### Survey of mean nearest-neighbour distance, formation energy and density in crystals that contain aluminium

This table collects the mean nearest-neighbour distance, formation energy and density of 7 crystals that contain aluminium. The values come from r2SCAN calculations carried out in the unnamed plane-wave code. Unlike the other columns, the mean atomic mass requires no calculation, only the formula.

| crystal | structure | mean atomic mass (u) | mean nearest-neighbour distance (Å) | formation energy (eV/atom) | density (g/cm³) |
|---|---|---|---|---|---|
| Al10WMo | P312 | 45.8 | 2.737 | −0.226 | 5.0 |
| YAlBi2O6 | P4/mmm | 63.0 | 2.102 | −1.933 | 7.9 |
| AlInCu2O5 | P6_3/mmc | 38.8 | 1.923 | −1.606 | 5.7 |
| Sc4AlInN6 | Pm | 33.8 | 2.195 | −1.605 | 5.1 |
| AlGa2BP4 | Pm | 37.6 | 2.178 | −0.404 | 3.5 |
| TaAl | CsCl type | 104.0 | 2.777 | 0.069 | 10.5 |
| MnAl2Re3 | Amm2 | 111.3 | 2.571 | −0.200 | 13.6 |

The formation energy ranges from −1.933 eV/atom for YAlBi2O6 to 0.069 eV/atom for TaAl. Crystals with a larger mean nearest-neighbour distance tend to have a higher formation energy as well. Compare Al10WMo and MnAl2Re3. The mean nearest-neighbour distance is larger for Al10WMo (2.737 Å) than for MnAl2Re3 (2.571 Å), while the formation energy is lower for Al10WMo (−0.226 eV/atom) than for MnAl2Re3 (−0.200 eV/atom).